Results for crystals that contain titanium: mean nearest-neighbour distance and density

For 16 crystals that contain titanium I calculated the mean nearest-neighbour distance and density with PBEsol, using VASP, and the following table sets out the results.

| crystal | structure | mean nearest-neighbour distance (Å) | density (g/cm³) |
|---|---|---|---|
| Ti2WCN2 | P3m1 | 2.114 | 9.1 |
| Ti5Al6Rh | P4/mmm | 2.752 | 4.5 |
| Ti6InSn | Pm-3 | 2.660 | 6.2 |
| TiTa2Nb2N5 | C2/m | 2.143 | 10.7 |
| Ti2BrN | P-6m2 | 2.295 | 6.0 |
| Ti2TaC2 | P6_3/mmc | 2.100 | 8.0 |
| TiCo2PtSi4 | Pm | 2.331 | 7.3 |
| ZrTi2VGe4 | Pmmm | 2.599 | 6.9 |
| Lu2TiNbO7 | Cm | 1.939 | 6.2 |
| Ca3TiO5 | I4/mcm | 2.061 | 3.5 |
| Ti2GeSnO8 | Cmm2 | 1.932 | 5.4 |
| Ba2SrHfTi2O9 | Cmmm | 2.136 | 6.7 |
| TiTaCuRu | P4mm | 2.627 | 11.2 |
| Ti2SnO6 | C222 | 1.818 | 2.7 |
| Yb2TiSnO6 | P4/mmm | 2.069 | 8.6 |
| ZrTi2Pb3O9 | Cmm2 | 2.018 | 8.0 |

The mean nearest-neighbour distance ranges from 1.818 Å for Ti2SnO6 up to 2.752 Å for Ti5Al6Rh. I can make out no clear relation between mean nearest-neighbour distance and density in this table.